## Calculated density and volume per atom for crystals that contain titanium

The table below gives the density and volume per atom of 17 crystals that contain titanium, calculated with LDA in GPAW. One column is not a result of the calculations at all: the mean atomic mass is given by the formula.

```
crystal        structure  density (g/cm³)  volume per atom (Å³)  mean atomic mass (u)
TiAu4               I4/m           16.989                  16.3                167.15
TiTaRe2             Pmmm           16.673                  15.0                150.31
TiTaRh6            Fm-3m           12.789                  13.7                105.78
TiFe8Mo3            P3m1            9.507                  11.4                 65.21
TiTaNbC3            P3m1            9.504                  10.4                 59.63
Ti2PtIrSi4            Pm            8.971                  13.8                 74.42
TiNiSb      half-Heusler            7.739                  16.3                 76.11
TiNb2N3            P-6m2            7.611                  10.0                 45.95
TiTaSi4           P2_1/m            6.725                  14.0                 56.86
ZrTiCN            P4/mmm            6.388                  10.7                 41.28
Ti2TaAl3          P4/mmm            6.373                  15.5                 59.60
TiO            NiAs type            5.787                   9.2                 31.93
YTiGa             P4/nmm            5.649                  20.2                 68.83
ZrHf2TiS8          P-42m            5.521                  18.9                 62.71
Ti4Al3            P6/mmm            4.188                  15.4                 38.92
ZrTiS4             P-3m1            3.883                  19.1                 44.56
TiClF           P6_3/mmc            3.102                  18.3                 34.10
```

You will see that density and mean atomic mass tend to rise together: where the density is higher, the mean atomic mass is mostly higher as well. A counterexample is TiNb2N3, which has a higher density than YTiGa (7.611 g/cm³ against 5.649 g/cm³) and still a mean atomic mass that is lower (45.95 u against 68.83 u). Although the atoms of YTiGa are heavier than those of TiNb2N3, YTiGa is the less dense of the two. This comes from the volume per atom: 20.2 Å³ for YTiGa against 10.0 Å³ for TiNb2N3. Since density is mass per volume, the larger volume outweighs the larger mass. Another pair that goes against the trend is ZrTiCN and ZrHf2TiS8. The density of ZrTiCN is higher, 6.388 g/cm³ versus 5.521 g/cm³, but its mean atomic mass of 41.28 u is lower than the 62.71 u of ZrHf2TiS8. ZrHf2TiS8 is less dense than ZrTiCN even though its atoms are heavier. The reason is that they take up more room, with a volume per atom of 18.9 Å³ against 10.7 Å³. Density is mean atomic mass over volume per atom, so the extra volume more than offsets the extra mass. The highest density in the table belongs to TiAu4, at 16.989 g/cm³, and the lowest to TiClF, at 3.102 g/cm³.